Calculated minimum optical phonon frequency and Poisson's ratio for crystals that contain indium

I calculated the minimum optical phonon frequency and Poisson's ratio of 19 crystals that contain indium with PET-MAD-S 1.6, using UPET, and the values are collected in the table below.

| crystal | min. optical phonon at Γ (cm⁻¹) | Poisson's ratio |
|---|---|---|
| InBP2 (R3m) | 102.0 | 0.2637 |
| Zn2InN (Cmcm) | -49.8 | 0.3707 |
| AlIn5P6 (P-4m2) | 49.2 | 0.2905 |
| Ga2InAsN2 (P3m1) | 73.5 | 0.3080 |
| InB5N6 (Cm) | 151.0 | 0.2213 |
| In5As3P2 (Imm2) | 45.3 | 0.3060 |
| InPt6As (P4/mmm) | -123.8 | 0.4054 |
| InCuTe2 (C2/m) | 39.2 | 0.3494 |
| InAlSb2 (P-4m2) | 49.0 | 0.2906 |
| Sc3AlIn2N6 (P3m1) | 57.8 | 0.3377 |
| Sc4InN5 (I4/m) | 173.7 | 0.1994 |
| Sc3Al2InN6 (Cm) | 136.9 | 0.2947 |
| Sc5InN6 (P2/m) | 136.0 | 0.1972 |
| LiIn2Pt (Heusler) | 107.1 | 0.3292 |
| InAlN2 (R-3m) | 112.3 | 0.2525 |
| GaIn3N4 (Pm) | 87.2 | 0.3113 |
| InAlN2 (R3m) | 149.6 | 0.2899 |
| GaInO3 (P6_3/mmc) | 88.3 | 0.3060 |
| InPt6P (P4/mmm) | -211.6 | 0.4109 |

Sc4InN5 comes out on top in minimum optical phonon frequency at 173.7 cm⁻¹, while InPt6P sits at the bottom with -211.6 cm⁻¹. Where the Poisson's ratio is higher, the minimum optical phonon frequency is mostly lower. LiIn2Pt and AlIn5P6 don't fit the trend. Although LiIn2Pt has the higher Poisson's ratio (0.3292 versus 0.2905), its minimum optical phonon frequency is higher: 107.1 cm⁻¹ against 49.2 cm⁻¹. A quick word on the phonon frequencies in the table: where a value is negative, it stands for an imaginary frequency, and that tells us the structure isn't stable as it stands.